### Calculated Poisson's ratio, Young's modulus and mean nearest-neighbour distance of crystals of two elements

For 15 crystals of two elements, the following table gives the Poisson's ratio, Young's modulus and mean nearest-neighbour distance. All values were calculated with Tersoff, using LAMMPS.

```
crystal             Poisson's ratio  Young's modulus (GPa)  mean nearest-neighbour distance (Å)
SiC7 (P-43m)                   0.12                    803                               1.6164
SiC (I-4m2)                    0.22                    335                               1.8209
Si7C (P-43m)                   0.26                    178                               2.0797
SiGe (zinc blende)             0.23                    140                               2.3996
SiGe3 (P-4m2)                  0.21                    139                               2.4159
SiGe (P3m1)                    0.23                    139                               2.3860
SiGe (Pm)                      0.23                    138                               2.3809
SiGe (Cm)                      0.23                    138                               2.3791
Si7Ge3 (Imm2)                  0.25                    137                               2.3700
Si9Ge (I-4)                    0.27                    134                               2.3566
Si9Ge (Cm)                     0.27                    133                               2.3557
Si11Ge (C2)                    0.27                    133                               2.3556
Si13Ge (Cm)                    0.27                    133                               2.3543
ZnO (wurtzite)                 0.35                    129                               1.9711
GaAs (zinc blende)             0.28                     99                               2.4477
```

By and large, the Poisson's ratio falls as the Young's modulus rises in this table, so that a higher Young's modulus usually means a lower Poisson's ratio. An exception is Si7C: its Young's modulus is higher than that of SiGe (Pm) (178 GPa against 138 GPa), yet its Poisson's ratio is higher (0.26 against 0.23). Averaged over the 3 crystals that contain carbon, the Young's modulus is 439 GPa. Over the remaining crystals it is 133 GPa.